Calculated with WC in SIESTA: mean nearest-neighbour distance and minimum direct gap for 18 crystals of three elements. The mean atomic mass column comes from the formula, not from the calculations.

| crystal | structure | mean atomic mass (u) | mean nearest-neighbour distance (Å) | minimum direct gap (eV) |
|---|---|---|---|---|
| HgSO4 | F-43m | 49.4 | 1.6095 | 2.0 |
| SiGeO4 | I-4 | 27.5 | 1.6655 | 4.8 |
| YVO4 | I4_1/amd | 34.0 | 1.8093 | 2.9 |
| Ge3N2O3 | Cmc2_1 | 36.7 | 1.8922 | 0.8 |
| ZrTiO4 | Cmmm | 33.8 | 1.9861 | 2.2 |
| YTaO4 | Cmmm | 55.6 | 2.0207 | 2.6 |
| Hf5GeN8 | F-43m | 76.9 | 2.0501 | 0.6 |
| Li2AgF3 | P-3m1 | 29.8 | 2.0991 | 2.3 |
| Sc2GaN3 | I4/mmm | 33.6 | 2.1694 | 0.4 |
| La5YO9 | R3 | 61.8 | 2.3620 | 3.9 |
| SrCdF4 | P4/mmm | 46.0 | 2.3931 | 4.2 |
| Li2LuCl5 | I4/m | 45.8 | 2.4187 | 4.5 |
| Ag2PtCl6 | Fm-3m | 69.3 | 2.5188 | 1.1 |
| Sr2BrN | R-3m | 67.3 | 2.7633 | 2.0 |
| BiSbSe3 | C2 | 113.5 | 2.7660 | 0.4 |
| TlGeI3 | Cmcm | 131.5 | 3.0769 | 1.6 |
| K4ZnSb2 | C222_1 | 66.5 | 3.0929 | 1.0 |
| TlPbI3 | Cmcm | 158.5 | 3.2472 | 1.9 |

The mean nearest-neighbour distance of TlPbI3, 3.2472 Å, is the largest in the table. That of HgSO4, 1.6095 Å, is the smallest. On the whole, mean atomic mass follows mean nearest-neighbour distance: the larger the mean nearest-neighbour distance, the higher the mean atomic mass, with exceptions. Compare Li2AgF3 and HgSO4. Li2AgF3 has a larger mean nearest-neighbour distance (2.0991 Å vs 1.6095 Å), but its mean atomic mass is lower: 29.8 u vs 49.4 u. Mean nearest-neighbour distance is almost the same for TlGeI3 and K4ZnSb2, 3.0769 Å and 3.0929 Å, while mean atomic mass differs clearly: 131.5 u against 66.5 u.